### Crystals that contain indium: density and mean nearest-neighbour distance

For 18 crystals that contain indium, PBE calculations in Quantum ESPRESSO yield the density and mean nearest-neighbour distance shown in the table. Unlike the other columns, the mean atomic mass follows from the formula rather than from the calculations.

```json
[
  {"crystal": "InCu2Sn", "structure": "P-6m2", "mean atomic mass (u)": 90.2, "density (g/cm³)": 7.9, "mean nearest-neighbour distance (Å)": 2.6276},
  {"crystal": "La6AlInN2", "structure": "Fm-3m", "mean atomic mass (u)": 100.3, "density (g/cm³)": 6.2, "mean nearest-neighbour distance (Å)": 2.7729},
  {"crystal": "Ga2In3Sb3As2", "structure": "R3m", "mean atomic mass (u)": 99.9, "density (g/cm³)": 5.3, "mean nearest-neighbour distance (Å)": 2.6891},
  {"crystal": "GaInN2", "structure": "Cm", "mean atomic mass (u)": 53.1, "density (g/cm³)": 6.4, "mean nearest-neighbour distance (Å)": 2.0211},
  {"crystal": "In6IrSi2O8", "structure": "Fm-3m", "mean atomic mass (u)": 62.7, "density (g/cm³)": 6.8, "mean nearest-neighbour distance (Å)": 1.9903},
  {"crystal": "GaInO2", "structure": "P6_3/mmc", "mean atomic mass (u)": 54.1, "density (g/cm³)": 6.8, "mean nearest-neighbour distance (Å)": 2.0941},
  {"crystal": "Al2In3Sb3As2", "structure": "R3m", "mean atomic mass (u)": 91.4, "density (g/cm³)": 4.9, "mean nearest-neighbour distance (Å)": 2.6818},
  {"crystal": "InP3O9", "structure": "Cc", "mean atomic mass (u)": 27.1, "density (g/cm³)": 3.2, "mean nearest-neighbour distance (Å)": 1.5745},
  {"crystal": "YScIn2O6", "structure": "R3", "mean atomic mass (u)": 45.9, "density (g/cm³)": 5.7, "mean nearest-neighbour distance (Å)": 2.1371},
  {"crystal": "MgTiIn2N4", "structure": "P-6m2", "mean atomic mass (u)": 44.7, "density (g/cm³)": 5.5, "mean nearest-neighbour distance (Å)": 2.0866},
  {"crystal": "YSc2InN4", "structure": "P2/m", "mean atomic mass (u)": 43.7, "density (g/cm³)": 5.7, "mean nearest-neighbour distance (Å)": 2.2957},
  {"crystal": "LuInAg2", "structure": "Heusler", "mean atomic mass (u)": 126.4, "density (g/cm³)": 10.2, "mean nearest-neighbour distance (Å)": 2.9926},
  {"crystal": "In4NiAg", "structure": "I422", "mean atomic mass (u)": 104.3, "density (g/cm³)": 8.3, "mean nearest-neighbour distance (Å)": 2.8411},
  {"crystal": "In2CdSe4", "structure": "spinel", "mean atomic mass (u)": 94.0, "density (g/cm³)": 5.7, "mean nearest-neighbour distance (Å)": 2.7192},
  {"crystal": "Al5In", "structure": "P2/m", "mean atomic mass (u)": 41.6, "density (g/cm³)": 3.8, "mean nearest-neighbour distance (Å)": 2.8603},
  {"crystal": "InSb", "structure": "P4/mmm", "mean atomic mass (u)": 118.3, "density (g/cm³)": 6.6, "mean nearest-neighbour distance (Å)": 3.0823},
  {"crystal": "Al2Ga2InAs2P3", "structure": "Cm", "mean atomic mass (u)": 55.1, "density (g/cm³)": 4.0, "mean nearest-neighbour distance (Å)": 2.4192},
  {"crystal": "InCoAgPd3", "structure": "P3m1", "mean atomic mass (u)": 100.1, "density (g/cm³)": 10.4, "mean nearest-neighbour distance (Å)": 2.6923}
]
```

InSb has the largest mean nearest-neighbour distance in the table, at 3.0823 Å, and InP3O9 the smallest, at 1.5745 Å. A larger mean nearest-neighbour distance usually goes with a higher mean atomic mass in this set. Compare Al5In and InCu2Sn. The mean nearest-neighbour distance of Al5In is larger, 2.8603 Å against 2.6276 Å, yet its mean atomic mass of 41.6 u is lower than the 90.2 u of InCu2Sn. With a mean nearest-neighbour distance of 2.8411 Å for In4NiAg and 2.8603 Å for Al5In, the two match closely, yet their mean atomic masses differ clearly: 104.3 u against 41.6 u.